The table below lists the work function, density of states near the Fermi level and mean nearest-neighbour distance of 15 films with (0001) faces. All values were calculated with PBEsol in VASP.

```
crystal          crystal structure                     film  work function (eV)  DOS within 0.2 eV of the Fermi level (states/eV per atom)  mean nearest-neighbour distance (Å)
La(0001)                  P6_3/mmc                    8.8 Å                3.24                                                        1.9                                 3.52
Pb(0001)                       hcp                    8.8 Å                4.17                                                        0.9                                 3.44
Zr(0001)                       hcp                   10.3 Å                4.29                                                        1.5                                 3.02
InGe2(0001)                      –   8 Å, Ge at the surface                4.58                                                        0.7                                 3.02
Sc(0001)                       hcp                    5.1 Å                3.42                                                        2.9                                 3.01
Li(0001)                         –  15 Å, Li at the surface                3.32                                                        0.5                                 3.00
Mg9Zn6Sn5(0001)                  –  13 Å, Zn at the surface                4.26                                                        0.4                                 2.90
HfTi3(0001)                      –   9 Å, Hf at the surface                4.47                                                        1.6                                 2.75
InCu6Sn(0001)                    –   8 Å, In at the surface                4.63                                                        0.4                                 2.59
Ru(0001)                       hcp                    4.2 Å                5.15                                                        1.3                                 2.51
Ta2Co9Mo(0001)                R-3m                   18.4 Å                5.00                                                        1.2                                 2.45
Co3Ir2(0001)                     –  10 Å, Ir at the surface                5.49                                                        1.1                                 2.44
Ni(0001)                       hcp                   12.1 Å                5.23                                                        2.0                                 2.43
Al3Ni2(0001)                 P-3m1                   14.6 Å                4.35                                                        0.3                                 2.41
CoNi(0001)                       –   8 Å, Ni at the surface                5.07                                                        1.1                                 2.41
```

Crystals with a larger mean nearest-neighbour distance mostly have a smaller work function, though this is a tendency and not a strict rule. Ru(0001) and Al3Ni2(0001) go against this trend. Ru(0001) has the larger mean nearest-neighbour distance of the two (2.51 Å against 2.41 Å), yet its work function (5.15 eV) is larger than that of Al3Ni2(0001) (4.35 eV).